The table lists the formation energy, density and mean nearest-neighbour distance of 11 crystals that contain vanadium. All values were calculated with LDA in SIESTA.

| crystal | structure | formation energy (eV/atom) | density (g/cm³) | mean nearest-neighbour distance (Å) |
|---|---|---|---|---|
| Ti2V2CN | I-4m2 | -1.0372 | 5.37 | 1.97 |
| VMnPN | Cc | -0.8594 | 5.94 | 1.98 |
| V2C | CdI2 type | -0.5350 | 6.07 | 2.00 |
| Ta3NbV2N6 | P3 | -1.7634 | 10.94 | 2.01 |
| V6SbN2 | P312 | -0.5144 | 6.56 | 2.05 |
| Ti2NbVS8 | Pmmm | -1.2679 | 3.74 | 2.33 |
| VCrNi8 | P4/m | -0.1348 | 9.35 | 2.42 |
| V2Ga | I4/mmm | -0.2295 | 7.21 | 2.53 |
| V3Pt2Re3 | P-6m2 | -0.2416 | 16.52 | 2.63 |
| ZrV2 | cubic Laves | 0.0326 | 6.87 | 2.69 |
| ScVAl2Sb2 | F222 | -0.1972 | 5.93 | 2.75 |

The mean nearest-neighbour distance of ScVAl2Sb2 is the largest in this set, at 2.75 Å. At the other end, Ti2V2CN has a mean nearest-neighbour distance of 1.97 Å. Crystals with a larger mean nearest-neighbour distance tend to have a higher formation energy. The trend is not strict. The trend does not hold for Ti2NbVS8 and V2C. Ti2NbVS8 has a larger mean nearest-neighbour distance than V2C (2.33 Å and 2.00 Å). Its formation energy of -1.2679 eV/atom is still lower than the -0.5350 eV/atom of V2C.

With LDA, calculated volumes are usually a little too small. This makes the densities slightly too high.